The table below lists the ionisation energy, electron affinity and minimum direct gap of 10 films with (110) faces, all calculated with r2SCAN in GPAW.

| crystal | crystal structure | film | ionisation energy (eV) | electron affinity (eV) | minimum direct gap (eV) |
|---|---|---|---|---|---|
| C(110) | diamond | 7.5 Å, H-capped | 3.2 | 0.64 | 2.559 |
| SiGe(110) | Imm2 | 10.3 Å, H-capped | 4.6 | 3.59 | 1.700 |
| Si(110) | Ia-3 | 7.0 Å, H-capped | 4.8 | 3.48 | 1.360 |
| InAs(110) | zinc blende | 10.7 Å | 5.1 | 4.15 | 0.946 |
| SnC(110) | zinc blende | 3.6 Å, H-capped | 5.1 | 1.85 | 3.708 |
| AlN(110) | zinc blende | 7.7 Å | 5.6 | 2.77 | 3.332 |
| AlAs(110) | zinc blende | 10.1 Å | 5.6 | 4.44 | 1.612 |
| MgSe(110) | zinc blende | 12.6 Å | 6.5 | 3.11 | 3.432 |
| Cs2PtBr6(110) | Fm-3m | 3.8 Å | 6.5 | 4.44 | 2.115 |
| HfO2(110) | I4_1/amd | 8.4 Å | 6.6 | 2.16 | 4.448 |

The largest minimum direct gap in the table was found for HfO2(110), at 4.448 eV. The smallest minimum direct gap was that of InAs(110), at 0.946 eV. In most cases, a crystal with a larger minimum direct gap showed a smaller electron affinity. Against this tendency, the electron affinity of Cs2PtBr6(110) (4.44 eV) was larger than that of Si(110) (3.48 eV), even though Cs2PtBr6(110) had the larger minimum direct gap (2.115 eV against 1.360 eV).